**Data set on crystals that contain sulfur: volume per atom and effective hole mass**

The table below lists the volume per atom and effective hole mass of 8 crystals that contain sulfur, as calculated with BLYP+D3 in SIESTA. No calculation is involved in the mean atomic mass, which is determined by the formula.

```
crystal       structure  mean atomic mass (u)  volume per atom (Å³)  hole mass (mₑ)
Mg3ZnSO3           Amm2                  27.3                 11.81            0.55
Mg3ZnS2O2          Cmmm                  29.3                 14.35            1.35
Mg2Zn2SeS3         P3m1                  44.3                 22.31            0.63
ZnS              P6_3mc                  48.7                 19.64            0.41
Zn6Cd2TeSeS6         Pm                  63.5                 23.01            0.33
CdS              P6_3mc                  72.2                 25.27            0.32
Cd6SeS5              Cm                  76.1                 26.23            0.34
Cd12TeSeS10          P1                  78.2                 26.69            0.35
```

When the crystals are compared in pairs, the one with the larger effective hole mass usually has the lower mean atomic mass. Compare Cd12TeSeS10 and Zn6Cd2TeSeS6: the effective hole mass is larger for Cd12TeSeS10 (0.35 mₑ against 0.33 mₑ), whereas the mean atomic mass of Cd12TeSeS10 is higher (78.2 u against 63.5 u). This does not follow the tendency. For the subset of 3 crystals that contain magnesium, the average effective hole mass amounts to 0.84 mₑ, whereas the other crystals average 0.35 mₑ. The smallest effective hole mass was calculated for CdS, 0.32 mₑ, whereas Mg3ZnS2O2 reaches the largest effective hole mass in the set, 1.35 mₑ.